Calculations with PBE in ABINIT supplied the band gap and formation energy for the 11 crystals of space group Amm2 listed here. The mean atomic mass in the table is not a result of the calculations. It follows directly from the chemical formula.

```
crystal    mean atomic mass (u)  band gap (eV)  formation energy (eV/atom)
Si3SnC4                   31.38           0.87                        0.11
HfWSi4                    79.11           0.00                       -0.20
TiWSi4                    57.34           0.00                       -0.21
ZrWSi4                    64.57           0.00                       -0.25
FeCoB2                    34.10           0.00                       -0.36
Al4SbAs2P                 51.31           0.68                       -0.40
ZrTiSi4                   41.91           0.00                       -0.60
TiGeO3                    33.70           2.13                       -2.17
Sr2ZrSnO6                 48.12           2.29                       -2.68
CaTi2SnO6                 35.05           1.86                       -2.72
BaTiO3                    46.64           2.38                       -3.10
```

The formation energy ranges from -3.10 eV/atom for BaTiO3 to 0.11 eV/atom for Si3SnC4. Crystals with a higher formation energy tend, on the whole, to have a smaller band gap. The trend fails for Si3SnC4 against FeCoB2: Si3SnC4 leads in formation energy (0.11 eV/atom against -0.36 eV/atom), but its band gap is larger (0.87 eV against 0.00 eV). Replacing one element by its heavier neighbours in the same group does not move the formation energy in a single direction: TiWSi4 -0.21 eV/atom, ZrWSi4 -0.25 eV/atom, HfWSi4 -0.20 eV/atom. The 4 crystals that contain oxygen have a mean formation energy of -2.67 eV/atom, the others one of -0.27 eV/atom. With PBE, calculated band gaps usually come out smaller than experiment shows.